Lattice parameter a, band gap and lattice parameter b of crystals of space group Cmm2 that contain sulfur from calculation

The following table gives the lattice parameter a, band gap and lattice parameter b for 11 crystals of space group Cmm2 that contain sulfur. These values come from PBEsol calculations carried out in the unnamed code.

```
crystal     a (Å)  band gap (eV)  b (Å)
FeCu3Se2S2  7.392            0.0  7.725
ZnCd3Te2S2  8.507            0.5  8.626
W2S3O3      7.105            0.0  8.878
YScAg2S4    8.892            1.0  8.941
NiCu3Se2S2  7.265            0.0  7.675
ZnCd3Se2S2  8.222            0.8  8.282
MnCu3Se2S2  7.478            0.0  7.836
Cu3AsSe2S2  7.534            0.0  7.631
TaCu3Se2S2  7.667            1.6  7.929
MgCd3Se2S2  8.358            1.2  8.362
BeCd3Se2S2  8.001            1.3  8.125
```

Where the band gap is larger, the lattice parameter a is usually larger too. Compared with ZnCd3Te2S2, TaCu3Se2S2 has a larger band gap (1.6 eV against 0.5 eV) but a smaller lattice parameter a (7.667 Å against 8.507 Å), contrary to the trend. A second exception is found for BeCd3Se2S2 and YScAg2S4. BeCd3Se2S2 has the larger band gap of the two (1.3 eV against 1.0 eV), yet its lattice parameter a is smaller than that of YScAg2S4 (8.001 Å against 8.892 Å). The mean lattice parameter a is 7.467 Å among the 5 crystals that contain copper and 8.181 Å among the rest. The lattice parameter a is largest for YScAg2S4 (8.892 Å) and smallest for W2S3O3 (7.105 Å).